The table below collects the elastic constant C13, elastic constant C12 and longitudinal speed of sound of 12 crystals that contain carbon, all of which were calculated with PET-OMat-S in UPET 0.3.1.

| crystal | structure | C13 (GPa) | C12 (GPa) | longitudinal speed of sound (km/s) |
|---|---|---|---|---|
| TiTaWC3 | I4mm | 170.4 | 236.8 | 6.9 |
| Ta2NbC3 | I4/mmm | 141.7 | 246.1 | 6.7 |
| TaNbCr2C2 | P3m1 | 139.6 | 130.5 | 6.2 |
| TiCrC2 | R-3m | 132.6 | 116.4 | 9.1 |
| Nb2W2C3 | I4/mmm | 128.1 | 150.4 | 6.6 |
| CrAlMoC | P6_3mc | 124.8 | 86.7 | 7.1 |
| TiNbC2 | P4/mmm | 124.6 | 180.4 | 8.9 |
| Ta2NbSiC2 | I4mm | 111.4 | 189.4 | 5.6 |
| V3Al2WC2 | P3m1 | 109.7 | 79.5 | 6.9 |
| ZnNiC2O6 | R-3 | 68.7 | 92.0 | 6.9 |
| Hf5P4C | I4/m | 43.1 | 78.6 | 5.0 |
| RbAlC2O6 | R-3 | 33.3 | 33.8 | 5.9 |

- There is a general tendency for the elastic constant C13 to increase along with the elastic constant C12: a higher elastic constant C12 usually goes together with a higher elastic constant C13.
- Ta2NbSiC2 runs against this tendency: its elastic constant C12 of 189.4 GPa is higher than that of TiCrC2 (116.4 GPa), yet its elastic constant C13, 111.4 GPa, is lower than the 132.6 GPa found for TiCrC2.
- The 4 crystals that contain tantalum have a mean elastic constant C12 of 200.7 GPa, while the remaining ones have a mean of 102.2 GPa.
- Within this set, Ta2NbC3 has the highest elastic constant C12, at 246.1 GPa, whereas RbAlC2O6 has the lowest elastic constant C12, at 33.8 GPa.
- V3Al2WC2 and Hf5P4C have nearly the same elastic constant C12, 79.5 GPa and 78.6 GPa, yet their values of elastic constant C13 differ clearly, at 109.7 GPa and 43.1 GPa.